We now look at 9 crystals of space group C2/m. Their volume per atom and band gap, as given below, come from PBE+D3(BJ) calculations carried out in VASP. The mean atomic mass is simply worked out from the formula, so it is not a result of the calculations.

```
crystal   volume per atom (Å³)  band gap (eV)  mean atomic mass (u)
GaIn2Se3                  25.0           0.80                    89
TlAuCl4                   26.6           0.00                    91
Ta2SeS4                   20.0           0.00                    81
Cs2SiSe4                  35.2           1.91                    87
Hg6Si2O7                  17.2           1.32                    91
TaSbF8                    15.0           0.47                    45
PdBi2                     24.8           0.00                   175
Bi4TeS5                   26.9           0.65                   112
ZrTiTe4                   26.8           0.00                   108
```

For this set of crystals, the band gap and the mean atomic mass vary without any clear link between them.